**Shear modulus and mean nearest-neighbour distance for a set of crystals that contain platinum**

MACE-MPA-0 calculations in MACE 0.3.16 give the shear modulus and mean nearest-neighbour distance of the 8 crystals that contain platinum listed here.

| crystal | structure | shear modulus (GPa) | mean nearest-neighbour distance (Å) |
|---|---|---|---|
| PdPt3SiGe3 | Pm | 47.69 | 2.49 |
| Na2Pt4Se3S3 | Cm | 10.45 | 2.50 |
| NiPd6PtSi4Ge4 | Cm | 50.96 | 2.45 |
| TiPtSi2 | Pmn2_1 | 24.43 | 2.52 |
| Fe5Ni4Pt3 | Pm | 80.40 | 2.59 |
| MnFePt2 | Pmmm | 71.03 | 2.69 |
| Fe2Ni2Pt | R-3m | 67.10 | 2.53 |
| Hf2FePt3 | R-3m | 87.42 | 2.69 |

Hf2FePt3 has the highest shear modulus, 87.42 GPa, and Na2Pt4Se3S3 the lowest, 10.45 GPa. In most cases, the crystals with the higher shear modulus also have the larger mean nearest-neighbour distance. One exception is NiPd6PtSi4Ge4. Its shear modulus is higher than that of Na2Pt4Se3S3, 50.96 GPa against 10.45 GPa, but its mean nearest-neighbour distance is smaller, 2.45 Å against 2.50 Å. For the 4 crystals that contain iron, the mean shear modulus is 76.49 GPa. For the rest it is 33.38 GPa.